The band gap and surface energy of films with (001) faces

I used GPAW with r2SCAN to calculate the band gap and surface energy for 9 films with (001) faces. The table gives the values I obtained.

| crystal | crystal structure | film | band gap (eV) | surface energy (J/m²) |
|---|---|---|---|---|
| SiO2(001) | C2/c | 10.3 Å | 2.70 | 2.32 |
| Pt(001) | fcc | 9.9 Å | 0.00 | 2.04 |
| AlPt(001) | P2_13 | 9.7 Å | 0.00 | 1.52 |
| BaPtGe(001) | P2_13 | 6.7 Å | 0.00 | 0.92 |
| TiO2(001) | P2_1/c | 7.5 Å | 3.31 | 0.88 |
| NiSi(001) | P2_13 | 8.9 Å | 0.00 | 0.86 |
| In(001) | bcc | 11.2 Å | 0.00 | 0.44 |
| AlAs(001) | Pa-3 | 3.5 Å | 2.20 | 0.43 |
| Sr(001) | bcc | 16.3 Å | 0.00 | 0.37 |

I could not find any clear relation between the band gap and the surface energy in this table. Of all the crystals in the table, SiO2(001) has the highest surface energy (2.32 J/m²) and Sr(001) the lowest (0.37 J/m²).